# Change in volume per atom and distance to the site's neighbours of point defects in crystals that contain phosphorus

Each of the 12 point defects in crystals that contain phosphorus below appears with its change in volume per atom and distance to the site's neighbours. The values come from calculations with MACE-MPA-0 in MACE 0.3.16.

| crystal | crystal structure | defect | change in volume (%) | mean distance to neighbours (Å) |
|---|---|---|---|---|
| Au2PbP2 | Cmcm | 25% Al | -1.465 | 3.1569 |
| GaIn3P4 | Amm2 | 25% Se | 4.034 | 2.7104 |
| Ga2AsP | R3m | In-doped, cell of 32 atoms | 1.623 | 2.5926 |
| Al8As5P3 | Cm | S-doped, cell of 32 atoms | -1.299 | 2.4787 |
| TaNbP2 | Cm | 5.56% Ge | 0.896 | 2.5707 |
| GaAlP2 | P3m1 | In-doped, cell of 36 atoms | 1.341 | 2.5317 |
| Ga4As3P | R3m | Zn-doped, −0.5% biaxial strain in the (0001) plane, cell of 32 atoms | 0.140 | 2.4333 |
| Ga2In2AsP3 | R3m | 16.7% Ge | 1.744 | 2.5568 |
| AlP | zinc blende | 12.5% Te | 4.260 | 2.6588 |
| ZnSnP2 | I-42d | Ti-doped, cell of 40 atoms | -0.827 | 2.3957 |
| GaBP2 | R3m | 25% Cd | 2.772 | 2.4365 |
| InP3 | R-3m | 16.7% As | 3.107 | 2.3539 |

The distance to the site's neighbours varies from crystal to crystal without any evident link to the change in volume per atom. Of all entries, AlP with 12.5% Te shows the largest change in volume per atom (4.260 %), while Au2PbP2 with 25% Al shows the smallest (-1.465 %). A mean change in volume per atom of 2.962 % characterizes the 3 crystals that contain indium, while the remaining crystals average 0.827 %.